Table of Debye temperature, elastic constant C44 and mean nearest-neighbour distance for crystals that contain mercury

The table lists the Debye temperature, elastic constant C44 and mean nearest-neighbour distance of 7 crystals that contain mercury, all calculated with Stillinger-Weber in LAMMPS 22 Jul 2025.

```json
[
  {"crystal": "HgCdTe2 (R3m)", "elastic Debye temperature (K)": 161.4, "C44 (GPa)": 15.42, "mean nearest-neighbour distance (Å)": 2.799},
  {"crystal": "Zn3Hg3Te5S (P3m1)", "elastic Debye temperature (K)": 165.8, "C44 (GPa)": 16.39, "mean nearest-neighbour distance (Å)": 2.634},
  {"crystal": "Hg6TeSe4S (P3m1)", "elastic Debye temperature (K)": 161.3, "C44 (GPa)": 16.66, "mean nearest-neighbour distance (Å)": 2.624},
  {"crystal": "Hg5SeS4 (I-4m2)", "elastic Debye temperature (K)": 194.0, "C44 (GPa)": 27.79, "mean nearest-neighbour distance (Å)": 2.548},
  {"crystal": "Cd5HgSeS5 (P31m)", "elastic Debye temperature (K)": 291.1, "C44 (GPa)": 33.95, "mean nearest-neighbour distance (Å)": 2.534},
  {"crystal": "CdHg4S5 (P3m1)", "elastic Debye temperature (K)": 222.7, "C44 (GPa)": 24.37, "mean nearest-neighbour distance (Å)": 2.533},
  {"crystal": "Zn5HgTe3S3 (P3m1)", "elastic Debye temperature (K)": 274.9, "C44 (GPa)": 25.78, "mean nearest-neighbour distance (Å)": 2.477}
]
```

Of all entries, Cd5HgSeS5 shows the highest elastic constant C44 and HgCdTe2 the lowest elastic constant C44. There is a tendency for the Debye temperature to be higher in crystals whose elastic constant C44 is higher. Hg6TeSe4S and HgCdTe2 go against the tendency. With 16.66 GPa against 15.42 GPa, the elastic constant C44 of Hg6TeSe4S is higher, while its Debye temperature, 161.3 K, is lower than that of HgCdTe2, 161.4 K. A mean elastic constant C44 of 18.56 GPa holds for the 4 crystals that contain tellurium, against 28.70 GPa for the rest.